For 10 crystals with the antifluorite structure, the table shows elastic constant C12, transverse speed of sound and volume per atom. These are results of PBE calculations run in SIESTA 5.4.2.

\begin{tabular}{lrrr}
\hline
crystal & C12 (GPa) & transverse speed of sound (km/s) & volume per atom (Å³) \\
\hline
Li2O & 14.98 & 5.75 & 8.58 \\
Mg2Si & 26.33 & 4.89 & 21.70 \\
Mg2Ge & 21.04 & 3.74 & 22.42 \\
Al2Cu & 67.27 & 3.73 & 16.29 \\
Mg2Sn & 25.79 & 2.85 & 26.49 \\
K2O & 14.01 & 2.56 & 22.26 \\
Ir2P & 130.79 & 2.33 & 14.58 \\
Ir2Sb & 160.41 & 1.95 & 18.75 \\
In2Pt & 69.87 & 1.55 & 22.94 \\
Zn2Pt & 108.58 & 1.31 & 17.69 \\
\hline
\end{tabular}

At the top of the range in transverse speed of sound stands Li2O, with 5.75 km/s. At the bottom stands Zn2Pt, with 1.31 km/s. On the whole, the elastic constant C12 is lower where the transverse speed of sound is higher. Not every pair follows the tendency. Mg2Si has a higher transverse speed of sound than K2O (4.89 km/s and 2.56 km/s), but its elastic constant C12 is higher (26.33 GPa and 14.01 GPa). Ir2P is another exception. It has the higher transverse speed of sound (2.33 km/s against 1.55 km/s for In2Pt), yet its elastic constant C12 is higher, at 130.79 GPa against 69.87 GPa. In the series Mg2Si 4.89 km/s, Mg2Ge 3.74 km/s, Mg2Sn 2.85 km/s, one element moves down a group and the transverse speed of sound falls at each step.